# Computed net spin moment per atom and density of states near the Fermi level for a set of films with (110) faces that contain nickel

Calculations with PBEsol in the unnamed code provided the net spin moment per atom and density of states near the Fermi level of 16 films with (110) faces that contain nickel, which are presented in the following table.

```
crystal            crystal structure                    film  net moment per atom (μB)  DOS within 0.2 eV of the Fermi level (states/eV per atom)
Fe5Co2Ni3(110)                  P2/m                   4.3 Å                       1.9                                                       1.02
Fe2Co3Ni(110)                   Pmm2                   8.1 Å                       1.8                                                       1.10
Fe5Ni4Pt(110)                 P4/mmm                   3.6 Å                       1.8                                                       1.06
Fe2CoNi2(110)                 I4/mmm                   5.2 Å                       1.7                                                       1.32
MnCoNiPd(110)                   Pmm2                   4.2 Å                       1.7                                                       1.10
MnCoNiPt(110)                      –  8 Å, Mn at the surface                       1.6                                                       1.12
FeNi2(110)                    I4/mmm                   5.2 Å                       1.4                                                       1.21
CoNiPd2(110)                    Pmm2                   4.3 Å                       0.8                                                       1.25
CoNiCu(110)                     I4mm                   8.7 Å                       0.8                                                       1.00
MnCo2Ni2Pt2W(110)                  –   8 Å, W at the surface                       0.8                                                       1.17
Mn2Ni5W3(110)                      –  9 Å, Mn at the surface                       0.7                                                       0.97
Ni(110)                          fcc                  13.5 Å                       0.6                                                       1.73
Ni3Pd(110)                      Pmmm                   8.3 Å                       0.6                                                       1.71
NiPd(110)                          –  8 Å, Ni at the surface                       0.6                                                       1.67
In2CoNi(110)                  P4/mmm                   6.6 Å                       0.1                                                       0.78
NiCuO4(110)                     Imma                   7.9 Å                       0.1                                                       0.56
```

Taken across the table, net spin moment per atom and density of states near the Fermi level vary without any evident pattern between them. Ni(110) shows the highest density of states near the Fermi level in the set, 1.73 states/eV per atom, while the lowest density of states near the Fermi level, 0.56 states/eV per atom, is found for NiCuO4(110).